## C-axis Drude plasma energy, net spin moment per atom and c-axis product of resistivity and mean free path for a set of crystals of two elements

The table below lists the c-axis Drude plasma energy, net spin moment per atom and c-axis product of resistivity and mean free path of 6 crystals of two elements, calculated with PBEsol in Quantum ESPRESSO.

| crystal | c-axis Drude plasma energy (eV) | net moment per atom (μB) | c-axis product of resistivity and mean free path (×10⁻¹⁶ Ω m²) |
|---|---|---|---|
| NiPd (WC type) | 6.15 | 0.54 | 4.74 |
| FeNi (P4/mmm) | 6.38 | 1.60 | 7.72 |
| NiCu (WC type) | 4.68 | 0.08 | 10.34 |
| FeNi (WC type) | 5.26 | 1.56 | 8.59 |
| CoAu (P4/mmm) | 6.72 | 0.88 | 6.54 |
| CrP2 (P6/mmm) | 8.36 | 0.71 | 5.18 |

- If you compare the c-axis product of resistivity and mean free path and the c-axis Drude plasma energy column, you will see that a larger c-axis product of resistivity and mean free path mostly goes with a lower c-axis Drude plasma energy.
- CoAu and NiPd go against this tendency. The c-axis product of resistivity and mean free path is 6.54 ×10⁻¹⁶ Ω m² for CoAu and 4.74 ×10⁻¹⁶ Ω m² for NiPd, so it is larger for CoAu, but the c-axis Drude plasma energy of CoAu is higher: 6.72 eV compared with 6.15 eV.
- The highest c-axis Drude plasma energy in the table belongs to CrP2 and the lowest c-axis Drude plasma energy to NiCu.